The table below lists the minimum direct gaps of 9 crystals that contain selenium, calculated with HSE06@PBE in GPAW 26.7.0. Atomic positions and cells were taken from a prior relaxation with r2SCAN+D3(BJ). The mean atomic mass needs no calculation of this kind, since it is fixed by the formula of each crystal.

| crystal | mean atomic mass (u) | minimum direct gap (eV) |
|---|---|---|
| Bi2SeO5 (Aem2) | 72.12 | 4.104 |
| GaInSeS (R3m) | 73.89 | 1.558 |
| HfPtSe2S2 (Pm) | 99.27 | 1.409 |
| Mo4Se7S (P3m1) | 80.72 | 1.350 |
| In8Se5S3 (Cm) | 88.10 | 1.248 |
| Ga8Te4Se3S (P3m1) | 83.57 | 0.773 |
| Sb4Te2Se3S (Cm) | 101.12 | 0.695 |
| Sb4Te3Se3 (Pm) | 110.68 | 0.606 |
| In2TeSe (R3m) | 109.05 | 0.570 |

Of the crystals in the table, Bi2SeO5 has the largest minimum direct gap, at 4.104 eV, and In2TeSe has the smallest, at 0.570 eV. The minimum direct gap and the mean atomic mass largely move against each other, and a lower mean atomic mass is found mostly among the crystals whose minimum direct gap is larger. Compare HfPtSe2S2 with Ga8Te4Se3S. The former has the larger minimum direct gap, 1.409 eV against 0.773 eV, but its mean atomic mass is higher, 99.27 u against 83.57 u. A mean minimum direct gap of 0.661 eV is found for the 4 crystals that contain tellurium, compared with 1.934 eV for all other entries.